**Films with (101) faces: surface energy and mean nearest-neighbour distance**

The table lists surface energy and mean nearest-neighbour distance for 19 films with (101) faces, all calculated with PET-OMAD-S in UPET 0.3.1.

```
crystal        crystal structure    film  surface energy (J/m²)  mean nearest-neighbour distance (Å)
WSi2(101)                 I4/mmm   5.9 Å                    2.4                                2.543
YTi2Ga4(101)              I4/mmm  12.5 Å                    1.4                                2.639
Sr2Cu6P5(101)             I4/mmm   8.1 Å                    0.9                                2.405
NbRh(101)                 P4/mmm   9.1 Å                    2.2                                2.674
PdPt(101)                 P4/mmm   6.7 Å                    1.6                                2.705
PdPb2(101)                I4/mcm  11.1 Å                    0.6                                2.838
TiV4Si3(101)              I4/mcm  10.6 Å                    2.3                                2.447
Nb4CoSi(101)              P4/mcc   5.8 Å                    2.4                                2.505
WGe2(101)                 I4/mmm   9.2 Å                    1.7                                2.639
Zr2Ni(101)                I4/mcm   6.1 Å                    1.8                                2.569
YTi2S4I(101)              P4/mmm   4.1 Å                    0.3                                2.396
Mg2Pt(101)                I4/mcm   6.3 Å                    1.1                                2.618
CaWO4(101)                I4_1/a   4.7 Å                    0.5                                1.857
Al2Cu(101)                I4/mcm   7.6 Å                    1.2                                2.483
TiSb2(101)                I4/mcm  10.8 Å                    1.0                                2.788
Sn(101)                 I4_1/amd  11.3 Å                    0.4                                2.930
CaFe2As2(101)             I4/mmm   7.3 Å                    1.5                                2.367
BiVO4(101)                I4_1/a  14.0 Å                    0.5                                1.806
Bi2SeO2(101)              I4/mmm   7.4 Å                    0.5                                2.310
```

Across these crystals, surface energy and mean nearest-neighbour distance do not follow each other in any evident way. Mean surface energy: 2.4 J/m² for the 3 crystals that contain silicon, 1.1 J/m² for all others.